Substitution energy, change in volume per atom and maximum atomic spin moment of niobium-doped crystals

The following 7 niobium-doped crystals are listed with their substitution energy, change in volume per atom and maximum atomic spin moment, as calculated with PBEsol in the unnamed program.

| crystal | crystal structure | defect | substitution energy (eV) | change in volume (%) | max. spin moment of an atom (μB) |
|---|---|---|---|---|---|
| CuInS2 | I-42d | Nb-doped, cell of 32 atoms | 0.630 | -0.72 | 1.013 |
| Ni | fcc | Nb-doped, cell of 27 atoms | -0.920 | 2.13 | 0.615 |
| ZnGeAs2 | I-42d | Nb-doped, cell of 40 atoms | 1.181 | 0.56 | 0.541 |
| CdGeP2 | I-42d | Nb-doped, cell of 32 atoms | 0.523 | 0.82 | 0.462 |
| Zr2HfTiO8 | I-42m | Nb-doped, cell of 60 atoms | 3.357 | -0.39 | 0.448 |
| BaTiS4 | C2/c | Nb-doped, cell of 48 atoms | 1.383 | 0.23 | 0.327 |
| Co3Mo | P6_3/mmc | Nb-doped, cell of 24 atoms | -0.529 | 0.65 | 0.314 |

- The change in volume per atom and the substitution energy broadly move in opposite directions: where the change in volume per atom is larger, the substitution energy is mostly lower.
- Nb-doped BaTiS4 and Nb-doped CuInS2 go against this tendency. The change in volume per atom of Nb-doped BaTiS4 is larger (0.23 % against -0.72 %), while its substitution energy is higher: 1.383 eV against 0.630 eV.
- Of the crystals in the table, Nb-doped Ni has the largest change in volume per atom at 2.13 %, and Nb-doped CuInS2 has the smallest, at -0.72 %.

The energies assume neutral defects and take the pure elements as the source and sink of the exchanged atoms.